For 11 sheets that contain sulfur, we calculated the density of states near the Fermi level and mean nearest-neighbour distance with PBE+D3(BJ), using GPAW, and collect the results here.

| crystal | form | DOS within 0.2 eV of the Fermi level (states/eV per atom) | mean nearest-neighbour distance (Å) |
|---|---|---|---|
| V2AsPS6 | single layer | 0.53 | 2.2349 |
| ReMoS4 | single layer | 0.51 | 2.3894 |
| Pt2TeS | turned 180°, S over Pt | 0.54 | 2.4652 |
| TiSnS4 | single layer | 0.12 | 2.4732 |
| Al2CuS4 | single layer | 0.35 | 2.2557 |
| Hf4Te4SeS3 | 2 layers | 0.18 | 2.6624 |
| ReWS4 | 2 layers | 0.46 | 2.3907 |
| ZnAl2S4 | parallel, S over a deeper S | 0.11 | 2.2800 |
| Ta2PdS6 | single layer | 0.16 | 2.4089 |
| Mo4Te7S | 2 layers | 0.33 | 2.6645 |
| ReTeS | 2 layers | 0.81 | 2.5021 |

- In this set, the density of states near the Fermi level is highest for ReTeS (0.81 states/eV per atom) and lowest for ZnAl2S4 (0.11 states/eV per atom).
- Within this set, mean nearest-neighbour distance and density of states near the Fermi level appear unrelated.
- Mean density of states near the Fermi level: 0.59 states/eV per atom for the 3 crystals that contain rhenium, 0.29 states/eV per atom for the others.
- Pt2TeS and TiSnS4 have nearly the same mean nearest-neighbour distance (2.4652 Å and 2.4732 Å) but clearly different densities of states near the Fermi level (0.54 states/eV per atom and 0.12 states/eV per atom).